Below are 9 films with (110) faces with their electron affinity, minimum direct gap and ionisation energy, all calculated with PBE using the unnamed code.

| crystal | crystal structure | film | electron affinity (eV) | minimum direct gap (eV) | ionisation energy (eV) |
|---|---|---|---|---|---|
| InSb(110) | zinc blende | 14.1 Å | 4.1 | 0.41 | 4.52 |
| HgSe(110) | zinc blende | 6.6 Å | 4.7 | 0.66 | 5.34 |
| Sc3InN4(110) | P4/mmm | 6.8 Å | 2.8 | 1.08 | 3.92 |
| NaLaO2(110) | I4_1/amd | 5.1 Å | 1.9 | 1.14 | 3.04 |
| AlB2P3(110) | Cmc2_1 | 5.2 Å | 4.5 | 1.17 | 5.47 |
| MgZnCd2S2O2(110) | Amm2 | 5.2 Å | 4.1 | 1.30 | 5.42 |
| Rb2Se(110) | antifluorite | 17.2 Å | 1.8 | 1.60 | 3.37 |
| C(110) | diamond | 3.8 Å, H-capped | 1.1 | 2.77 | 3.87 |
| CsCl(110) | – | 14 Å, Cl at the surface | 1.0 | 4.33 | 5.34 |

The minimum direct gap ranges from 0.41 eV for InSb(110) to 4.33 eV for CsCl(110). Where the minimum direct gap is larger, the electron affinity tends to be smaller. The tendency does not hold for AlB2P3(110) against Sc3InN4(110). With a minimum direct gap of 1.17 eV against 1.08 eV, AlB2P3(110) still has an electron affinity of 4.5 eV, which is larger than the 2.8 eV of Sc3InN4(110).